# Calculated band gap, density, minimum optical phonon frequency and lattice parameter a across crystals with the Heusler structure that contain arsenic

Here we have 7 crystals with the Heusler structure that contain arsenic. Their band gap, density, minimum optical phonon frequency and lattice parameter a were computed with PBEsol, using VASP.

```
crystal	band gap (eV)	density (g/cm³)	min. optical phonon at Γ (cm⁻¹)	a (Å)
Ba2AuAs	0.484	7.5	55.9	7.837
Mg2AuAs	0.000	7.3	47.4	6.639
NaLi2As	1.051	2.9	154.5	6.382
Sr2AuAs	0.393	7.0	63.5	7.517
ZnCo2As	0.000	9.2	179.9	5.709
CsNa2As	0.577	3.7	62.1	7.665
KNa2As	0.530	2.7	98.1	7.329
```

At one end of the density range we find ZnCo2As with 9.2 g/cm³, and at the other end KNa2As with 2.7 g/cm³. There is a clear tendency in the table for a higher density to come with a smaller band gap. The tendency does not hold for Ba2AuAs and Mg2AuAs. The density is 7.5 g/cm³ for Ba2AuAs and 7.3 g/cm³ for Mg2AuAs, while the band gap is 0.484 eV and 0.000 eV respectively, so the band gap of Ba2AuAs is larger.